Listed below are 6 crystals of space group I4/mcm that contain oxygen with their minimum optical phonon frequency, density and formation energy, as obtained from SevenNet-l3i5 calculations in SevenNet. The mean atomic mass listed in the table follows from the formula of each crystal rather than from the computed results.

```
crystal	mean atomic mass (u)	min. optical phonon at Γ (cm⁻¹)	density (g/cm³)	formation energy (eV/atom)
ScAlO3	23.99	-293.69	4.146	-3.07
ScInO3	41.55	-338.81	5.313	-1.96
CaRuO3	37.83	-152.26	5.326	-1.76
CaOsO3	55.66	-139.63	7.758	-1.69
CaTaO3	53.80	-128.16	7.092	-2.82
ScGaO3	32.54	-312.68	5.118	-2.37
```

The minimum optical phonon frequency and the density largely increase together: the higher the density, the higher the minimum optical phonon frequency in most cases. One deviation is found for ScInO3 and ScAlO3. The density is 5.313 g/cm³ for ScInO3 and 4.146 g/cm³ for ScAlO3, while the minimum optical phonon frequency is -338.81 cm⁻¹ and -293.69 cm⁻¹, so the minimum optical phonon frequency of ScInO3 is lower despite its higher density. A steady fall of the minimum optical phonon frequency is found along the series ScAlO3 -293.69 cm⁻¹, ScGaO3 -312.68 cm⁻¹, ScInO3 -338.81 cm⁻¹, in which a single element is replaced by the next one down its group. ScInO3 and CaRuO3 have nearly the same density (5.313 g/cm³ and 5.326 g/cm³), but clearly different values of the minimum optical phonon frequency (-338.81 cm⁻¹ and -152.26 cm⁻¹).

In the phonon table, imaginary frequencies are listed as negative values. A negative entry indicates that the structure is not stable in this form.